## Change in volume per atom and distance to the site's neighbours of point defects in crystals that contain indium

This table summarizes calculated values of change in volume per atom and distance to the site's neighbours for 15 point defects in crystals that contain indium. Each value comes from r2SCAN, as implemented in VASP.

```
crystal    crystal structure                      defect  change in volume (%)  mean distance to neighbours (Å)
In3As2P                 Imm2                    16.7% Ge                  −1.4                            2.490
Ga3In2As5                R3m  Zn-doped, cell of 30 atoms                  −2.0                            2.430
InAu3                   Pmmn                      25% Sn                   0.6                            2.989
In5Sb3As2                R3m                      20% Mg                  −1.4                            2.705
Ga3InN4                 P3m1                    16.7% Mn                   0.6                            1.993
Al2GaInS6                 R3  Sn-doped, cell of 30 atoms                   3.4                            2.667
InTlTe2               I4/mcm                      25% Sn                   0.1                            2.928
In4PN3                  Pmm2                    6.25% Hg                   0.7                            2.356
InB3P4                 P-4m2                    12.5% Se                   2.5                            2.184
In5As4P                  R3m  Si-doped, cell of 30 atoms                  −0.2                            2.568
In4Sb3As               P-43m                    6.25% Sn                   0.9                            2.818
InSb             zinc blende  Si-doped, cell of 32 atoms                  −0.6                            2.653
AlIn2Sb3               I-4m2                      25% Ge                  −1.3                            2.749
In3SbAs2                  Cm  Si-doped, cell of 24 atoms                  −1.4                            2.497
GaInTe2                 R-3m  Mg-doped, cell of 28 atoms                  −0.8                            2.984
```

For these crystals, the change in volume per atom and the distance to the site's neighbours appear to vary independently of one another. The change in volume per atom ranges from −2.0 % for Zn-doped Ga3In2As5 to 3.4 % for Sn-doped Al2GaInS6.